The table below lists the effective electron mass and minimum direct gap of 13 crystals that contain oxygen, which I calculated with LDA in FLEUR MaX-R8.1. Before these calculations, all structures had been relaxed with PBE. Mean atomic masses are taken from the formulas, not from the calculations.

```
crystal                    mean atomic mass (u)  electron mass (mₑ)  minimum direct gap (eV)
SrO (rock salt)                            51.8               0.515                    3.272
CaHfO3 (cubic perovskite)                  53.3               0.494                    3.772
BaCaHf2O6 (Fm-3m)                          63.0               0.486                    3.495
Li2ScAlO4 (P-3m1)                          18.7               0.466                    3.377
LuYO3 (R-3c)                               62.4               0.450                    2.953
ScGaO3 (R32)                               32.5               0.418                    3.594
LaBeSbO (P4/nmm)                           71.4               0.396                    0.570
BaCaSeO (P4/mmm)                           68.1               0.388                    1.581
LuYAl2O6 (P-3m1)                           41.4               0.380                    3.747
LaTaPb2O6 (C2/m)                           83.0               0.361                    1.928
TiSnPb2O6 (Fm-3m)                          67.7               0.294                    2.462
HfPbO3 (cubic perovskite)                  86.7               0.268                    2.351
Mg3ZnO4 (Pm-3m)                            25.3               0.267                    3.093
```

Minimum direct gap and mean atomic mass broadly move in opposite directions. Most crystals with a larger minimum direct gap have a lower mean atomic mass. An example against the trend: CaHfO3 has a larger minimum direct gap than Li2ScAlO4, 3.772 eV compared with 3.377 eV, and still a higher mean atomic mass, 53.3 u compared with 18.7 u.